We run optB88-vdW calculations in SIESTA on 6 crystals that contain yttrium and collect their band gap and effective electron mass in the table below. The geometry comes from another method: we relax each crystal structure with PBE before computing anything else.

```
crystal	structure	band gap (eV)	electron mass (mₑ)
Y4AlN5	R-3m	0.367	0.2
YScGa2N4	R3m	0.721	0.3
Y2ScInN4	Cm	0.986	0.4
La2YAlO6	P4/mmm	1.926	0.8
NaYZr2O6	Fm-3m	2.396	0.5
LuYO3	P-3m1	4.077	0.8
```

Of all these crystals, Y4AlN5 shows the smallest band gap at 0.367 eV, while LuYO3 reaches 4.077 eV, the largest band gap here. When the effective electron mass goes up, the band gap mostly goes up with it. La2YAlO6 breaks this: its effective electron mass is 0.8 mₑ against 0.5 mₑ for NaYZr2O6, so it has the larger effective electron mass, yet its band gap of 1.926 eV is smaller than the 2.396 eV of NaYZr2O6.

A calculation like this does not settle whether all these crystals can be made. Some of them exist only on paper.